Computed mean nearest-neighbour distance and formation energy of selected crystals of space group Cm

The mean nearest-neighbour distance and formation energy of 8 crystals of space group Cm were calculated with PBE, using CP2K 2026.2, and are collected in the table.

<table>
<tr><th>crystal</th><th>mean nearest-neighbour distance (Å)</th><th>formation energy (eV/atom)</th></tr>
<tr><td>CuAgGeTe3</td><td>2.65</td><td>−0.08</td></tr>
<tr><td>AlGa2Sb2As</td><td>2.58</td><td>−0.20</td></tr>
<tr><td>AlIn4Sb2P3</td><td>2.57</td><td>−0.21</td></tr>
<tr><td>Ga3In2SbAs4</td><td>2.55</td><td>−0.27</td></tr>
<tr><td>CuAgGeSe3</td><td>2.46</td><td>−0.23</td></tr>
<tr><td>AlGa2P3</td><td>2.38</td><td>−0.53</td></tr>
<tr><td>CuAgGeS3</td><td>2.32</td><td>−0.30</td></tr>
<tr><td>NaLi3Ge8N12</td><td>1.89</td><td>−0.27</td></tr>
</table>

The formation energy of CuAgGeTe3, −0.08 eV/atom, is the highest formation energy in the set. At the other end lies AlGa2P3, with −0.53 eV/atom. The data show a tendency for the formation energy to be higher in crystals whose mean nearest-neighbour distance is larger. Comparing AlGa2P3 with NaLi3Ge8N12 gives a counterexample. The mean nearest-neighbour distance of AlGa2P3 (2.38 Å) exceeds that of NaLi3Ge8N12 (1.89 Å), while the formation energy of AlGa2P3 (−0.53 eV/atom) is lower than that of NaLi3Ge8N12 (−0.27 eV/atom). For the 3 crystals that contain gallium, the formation energy averages −0.33 eV/atom. The other crystals average −0.22 eV/atom.

These calculations do not settle whether all the crystals considered can be made, and several exist only on paper.